This table brings together the band gaps of 11 crystals of space group C222. The numbers come from calculations with PW91 in GPAW 26.7.0. We took structures that had already been relaxed with PBE. One column, the mean atomic mass, is simply worked out from the formula rather than calculated.

| crystal | mean atomic mass (u) | band gap (eV) |
|---|---|---|
| Si2Ge3Pb | 80.2 | 0.00 |
| CuPdSn8 | 112.0 | 0.00 |
| Ti2NbSi6 | 39.7 | 0.00 |
| ZrPb2O6 | 66.8 | 1.55 |
| Sn2CO6 | 38.4 | 1.62 |
| Ge2CO6 | 28.1 | 3.39 |
| ZrTi2O6 | 31.4 | 3.64 |
| ZrHf2O6 | 60.5 | 4.61 |
| HfSi2O6 | 36.7 | 5.02 |
| ZrSi2O6 | 27.0 | 5.11 |
| Si2CO6 | 18.2 | 6.00 |

In the series Si2CO6 6.00 eV, Ge2CO6 3.39 eV, Sn2CO6 1.62 eV, only one element changes, moving down its group, and the band gap falls at every step. On the whole, the mean atomic mass and the band gap run against each other: where the mean atomic mass is higher, the band gap tends to be smaller. Compare ZrPb2O6 with Ti2NbSi6: the mean atomic mass is higher for ZrPb2O6 (66.8 u against 39.7 u), while the band gap is larger (1.55 eV against 0.00 eV). ZrHf2O6 and Sn2CO6 break the pattern as well: ZrHf2O6 has the higher mean atomic mass (60.5 u against 38.4 u), yet its band gap is larger than that of Sn2CO6 (4.61 eV against 1.62 eV). The 8 crystals that contain oxygen have a mean band gap of 3.87 eV, compared with 0.00 eV for the rest.